Net spin moment per atom and work function of films that contain manganese

Calculated values of net spin moment per atom and work function are reported here for 11 films that contain manganese. They were obtained with SIESTA 5.4.2 at the revPBE level. The atomic positions and cell parameters used were those obtained from a previous PBEsol relaxation.

```
crystal	crystal structure	film	net moment per atom (μB)	work function (eV)
Mn2CrFeAs4(010)	–	12 Å, Fe at the surface	0.9	3.4
Mn2ZnAl(110)	P4/mmm	3.8 Å	1.7	4.0
MnCoNiPd(110)	Pmm2	8.5 Å	1.6	4.4
VMn2CrAs4(010)	–	12 Å, V at the surface	0.9	3.0
MnNi(110)	CsCl type	8.1 Å	2.2	4.3
Mn6Fe9Pt5(111)	–	11 Å, Mn at the surface	2.4	4.4
Mn2CrMoAs4(010)	–	12 Å, Mo at the surface	0.7	2.9
CsMn2P2(101)	I4/mmm	10.9 Å	0.9	3.4
MnCrAs2(010)	–	12 Å, Cr at the surface	1.0	3.3
MnCdTe2(11-20)	P-3m1	6.2 Å	1.2	4.6
Mn2CoNiP2(010)	P2_1/m	6.8 Å	1.0	4.2
```

Mn6Fe9Pt5(111) shows the largest net spin moment per atom of all entries, 2.4 μB. At the other end of the range lies Mn2CrMoAs4(010), with 0.7 μB. Crystals with a larger net spin moment per atom generally also have a larger work function, although the trend is not without exceptions. The trend does not hold for MnNi(110) and MnCdTe2(11-20). The net spin moment per atom is larger for MnNi(110) (2.2 μB) than for MnCdTe2(11-20) (1.2 μB), but the work function of MnNi(110), 4.3 eV, is smaller than the 4.6 eV of MnCdTe2(11-20). The mean net spin moment per atom is 0.9 μB for the 4 crystals that contain chromium and 1.6 μB for those that do not.